For 13 crystals that contain zirconium, the table gives the density and volume per atom calculated with PBE in VASP. The column for mean atomic mass is derived from the formula alone.

```
crystal,density (g/cm³),mean atomic mass (u),volume per atom (Å³)
ZrAl3B3N (I-4m2),2.6,27,17.68
ZrTi2B3 (P-6m2),4.7,37,12.83
LiZrN (P1),3.3,37,19.04
Zr3TiB4 (Im-3m),5.7,46,13.18
Zr3Si2F (P-4m2),5.4,58,17.93
ZrAl (WC type),4.9,59,20.09
Ba2ZrO3 (P4/mmm),7.2,69,15.94
La2ZrO3 (P6/mmm),4.0,70,28.57
Zr3Cl (Cu3Au type),5.9,77,21.62
Zr3WSi (Pm-3m),6.4,97,25.06
Zr2Pd2Te3 (P-3m1),7.8,111,23.52
BaZr (CsCl type),5.7,114,33.56
Zr3W4Se (P4/mmm),12.1,136,18.60
```

The largest volume per atom in the table belongs to BaZr (33.56 Å³), the smallest to ZrTi2B3 (12.83 Å³). Where the mean atomic mass is higher, the volume per atom tends to be larger too. Compared with La2ZrO3, Zr3W4Se has the higher mean atomic mass (136 u against 70 u), yet its volume per atom, at 18.60 Å³ against 28.57 Å³, is smaller. Similarly, the mean atomic mass of Ba2ZrO3 (69 u) is higher than that of LiZrN (37 u), and yet the volume per atom of Ba2ZrO3, 15.94 Å³, is smaller than the 19.04 Å³ of LiZrN. A similar mean atomic mass does not imply a similar volume per atom: Ba2ZrO3 and La2ZrO3 have 69 u and 70 u, but 15.94 Å³ and 28.57 Å³.